Results for films that contain silver: work function and density of states near the Fermi level

For 7 films that contain silver we calculated work function and density of states near the Fermi level with r2SCAN+rVV10, using VASP, and collected the results in the table. Structural relaxation was done beforehand, with PBE.

| crystal | crystal structure | film | work function (eV) | DOS within 0.2 eV of the Fermi level (states/eV per atom) |
|---|---|---|---|---|
| Ag3Sn(100) | Pmmn | 9.8 Å | 4.569 | 0.25 |
| Li2AgSn(110) | F-43m | 7.0 Å | 4.082 | 0.43 |
| AgAuBi(111) | – | 8 Å, Ag at the surface | 4.623 | 0.44 |
| Mg4CdAg5(110) | P4/mmm | 4.8 Å | 3.940 | 0.45 |
| LiMg2Ag(110) | Heusler | 4.7 Å | 3.636 | 0.55 |
| CaAg(001) | Cmcm | 11.7 Å | 3.184 | 0.65 |
| ScAg(110) | CsCl type | 9.7 Å | 3.777 | 0.97 |

In most pairs, the crystal with the higher density of states near the Fermi level has the smaller work function. The tendency does not hold for AgAuBi(111) and Ag3Sn(100). The density of states near the Fermi level of AgAuBi(111) is higher, at 0.44 states/eV per atom against 0.25 states/eV per atom, but its work function is larger: 4.623 eV against 4.569 eV. Of all entries, AgAuBi(111) has the largest work function (4.623 eV) and CaAg(001) the smallest work function (3.184 eV).